### On the elastic constant C33, Young's modulus and minimum optical phonon frequency of crystals that contain manganese

Calculations with PET-OMat-S in UPET 0.3.1 provide the elastic constant C33, Young's modulus and minimum optical phonon frequency of 18 crystals that contain manganese, which are set out in the table below.

| crystal | structure | C33 (GPa) | Young's modulus (GPa) | min. optical phonon at Γ (cm⁻¹) |
|---|---|---|---|---|
| MnAl9CdMo | P-6m2 | 81.0 | 30.6 | -69.34 |
| MnCrCd2Pt2 | R3m | 132.6 | 47.5 | 41.51 |
| Mn3Cu3Sn2 | P4mm | 148.4 | 120.3 | 94.43 |
| Mn3Fe3Sn2N2 | P-4m2 | 159.8 | 121.1 | 78.92 |
| Mn3Zn2Ga | P4/mmm | 136.4 | 161.6 | 99.66 |
| Ca2MnCuO6 | P4/mmm | 257.4 | 166.4 | -201.49 |
| Mn3RuTe8 | R-3 | 161.5 | 169.3 | 73.14 |
| Mn3FeNi3Pt | P-4m2 | 139.5 | 175.7 | 98.83 |
| MnCo3 | P4/mmm | 189.7 | 190.8 | 190.22 |
| SrScMnFeO6 | R3 | 215.8 | 193.6 | 125.83 |
| Mn3Co3AsP2 | P-62m | 263.6 | 199.0 | 127.81 |
| MnCoPt6 | P4/mmm | 267.1 | 199.7 | 73.17 |
| Mn3Fe3Ni4 | P4/mmm | 206.3 | 200.4 | 69.74 |
| Mn3Fe13 | P4/mmm | 220.8 | 209.6 | 154.55 |
| Mn4Al5Ni | P4/mmm | 177.4 | 211.3 | 88.30 |
| Sr3HfMn2O9 | P4/mmm | 294.1 | 225.4 | -64.93 |
| Mn4FeCo3 | P4/mmm | 258.9 | 242.4 | 106.91 |
| MnNi5Pt6 | P4/mmm | 283.0 | 245.8 | 37.85 |

For the crystals considered here, knowing the Young's modulus says little about the minimum optical phonon frequency, as no consistent relation between them can be seen. Taken as a group, the 3 crystals that contain oxygen show a mean minimum optical phonon frequency of -46.86 cm⁻¹, compared with 84.38 cm⁻¹ for the others. Ca2MnCuO6 and Mn3RuTe8 have nearly the same Young's modulus, 166.4 GPa and 169.3 GPa, yet their values of minimum optical phonon frequency differ clearly, at -201.49 cm⁻¹ and 73.14 cm⁻¹. The highest minimum optical phonon frequency in the table is found for MnCo3, namely 190.22 cm⁻¹, and the lowest for Ca2MnCuO6, namely -201.49 cm⁻¹. In the table of phonon frequencies, a negative entry denotes an imaginary frequency, which shows that the structure is not stable in the form considered here.